### Band gap, volume per atom and formation energy for a set of crystals that contain scandium

In this exercise we work with 6 crystals that contain scandium, whose band gap, volume per atom and formation energy were computed at the r2SCAN level in VASP 6.6.1.

| crystal | band gap (eV) | volume per atom (Å³) | formation energy (eV/atom) |
|---|---|---|---|
| ScHfGa4 (Pmma) | 0.00 | 17.21 | -0.496 |
| Sc3GaIn2As2N8 (Pm) | 0.46 | 14.48 | -0.549 |
| MgSc2Ga2 (P4/mbm) | 0.00 | 19.89 | -0.583 |
| ScInN2 (Cmmm) | 1.54 | 12.11 | -1.035 |
| Sc5Al2P7 (C2/m) | 0.00 | 18.19 | -1.253 |
| Sc3InO6 (Pc) | 4.41 | 11.65 | -3.317 |

Averaged over the 3 crystals that contain indium, the band gap comes to 2.14 eV, compared with 0.00 eV for the rest. Next, set volume per atom against band gap. On the whole, the crystals with a larger volume per atom are those with a smaller band gap.